Results for crystals that contain scandium: band gaps

For 13 crystals that contain scandium, the band gaps were calculated with PBEsol in SIESTA 5.4.2 and are given below. Mean atomic masses are taken from the chemical formula, not calculated.

| crystal | mean atomic mass (u) | band gap (eV) |
|---|---|---|
| ScHfNi4Si4 (Cmmm) | 57 | 0.00 |
| LuScMn4O8 (C2/m) | 41 | 0.00 |
| La2ScFeO6 (P4/mmm) | 47 | 0.00 |
| Sc2Co2SiSn (Fmm2) | 59 | 0.00 |
| Sc4TeSeC2 (R3m) | 51 | 0.38 |
| Sc3InN4 (Pm-3m) | 38 | 0.40 |
| ScGaP2 (P-4m2) | 44 | 0.78 |
| ScGa4InN6 (P3m1) | 44 | 0.99 |
| SrSc2SnO6 (R32) | 39 | 1.37 |
| CuScO2 (R-3m) | 35 | 2.29 |
| ScVO4 (I4_1/a) | 27 | 2.34 |
| Sc2TaNbO8 (P2) | 41 | 3.61 |
| ScAl7N8 (Cm) | 22 | 3.90 |

Where the band gap is larger, the mean atomic mass is usually lower. Sc4TeSeC2 and LuScMn4O8 do not follow this: Sc4TeSeC2 has the larger band gap (0.38 eV against 0.00 eV), but its mean atomic mass is higher (51 u against 41 u).

Some of the crystals exist only on paper. The calculations do not settle which can be made.